# Electron affinity, ionisation energy and minimum direct gap of films that contain aluminium from calculation

We calculated the electron affinity, ionisation energy and minimum direct gap of 12 films that contain aluminium with PBE+D3(BJ), using VASP, and collect the results in the table below. Structural relaxation had been carried out separately with PBEsol before the properties were computed.

| crystal | crystal structure | film | electron affinity (eV) | ionisation energy (eV) | minimum direct gap (eV) |
|---|---|---|---|---|---|
| Na3AlP2(001) | Ibam | 9.0 Å | 2.911 | 4.0 | 1.32 |
| GaAlSb2(11-20) | R3m | 8.7 Å | 4.049 | 4.7 | 1.01 |
| Al4C3(11-20) | R-3m | 6.7 Å | 3.307 | 4.7 | 1.67 |
| AlIn2Sb2P(010) | Cm | 4.4 Å | 3.594 | 5.1 | 1.56 |
| AlGa2As3(11-20) | P3m1 | 8.0 Å | 4.061 | 5.1 | 1.43 |
| Al2BSbAs2(100) | Imm2 | 7.8 Å | 4.511 | 5.2 | 0.70 |
| AlIn2As3(100) | Imm2 | 4.2 Å | 3.582 | 5.2 | 1.73 |
| Li2AlGaO4(010) | C2/m | 4.3 Å | 3.272 | 5.3 | 2.04 |
| Al2GaP3(010) | Imm2 | 5.8 Å | 4.992 | 5.5 | 0.73 |
| Al2O3(0001) | R-3c | 4.3 Å | 2.198 | 5.5 | 3.34 |
| AlN(10-10) | wurtzite | 13.5 Å | 2.900 | 5.6 | 2.85 |
| AlInO3(100) | C2/m | 18.9 Å | 3.994 | 6.6 | 2.68 |

Among the crystals considered, Al2O3(0001) has the largest minimum direct gap (3.34 eV), whereas Al2BSbAs2(100) has the smallest minimum direct gap (0.70 eV). The minimum direct gap and the electron affinity are inversely correlated: where the minimum direct gap is larger, the electron affinity is usually smaller. This trend is not without exceptions. AlInO3(100) has a larger minimum direct gap than Na3AlP2(001) (2.68 eV against 1.32 eV), yet its electron affinity is larger (3.994 eV against 2.911 eV). A mean minimum direct gap of 2.69 eV is found for the 3 crystals that contain oxygen, and one of 1.44 eV for all others.